**Band gaps of crystals that contain potassium**

The table lists band gaps for 9 crystals that contain potassium, calculated with WC in FLEUR MaX-R8.1. Geometries come from a prior relaxation with PBEsol. Unlike the other columns, the mean atomic mass is taken from the formula.

```
crystal                    band gap (eV)  mean atomic mass (u)
K2NaAlF6 (Fm-3m)                   7.120                    24
K2BrCl (R-3m)                      4.572                    48
KLaHf2O6 (P4/mmm)                  3.465                    63
K2SnCl6 (P4/mnc)                   2.667                    46
KSn2BiO6 (P4/mmm)                  1.589                    58
K4PCl (P-6m2)                      0.371                    37
K3Bi (Fm-3m)                       0.308                    82
KNaHgTe2 (P-4m2)                   0.000                   104
KHgCl3 (cubic perovskite)          0.000                    69
```

As the mean atomic mass rises, the band gap mostly falls. The trend does not hold for KLaHf2O6 and K4PCl. KLaHf2O6 has the higher mean atomic mass, 63 u against 37 u, but its band gap is larger, 3.465 eV against 0.371 eV.

The band gaps here, from WC, are likely smaller than measured values.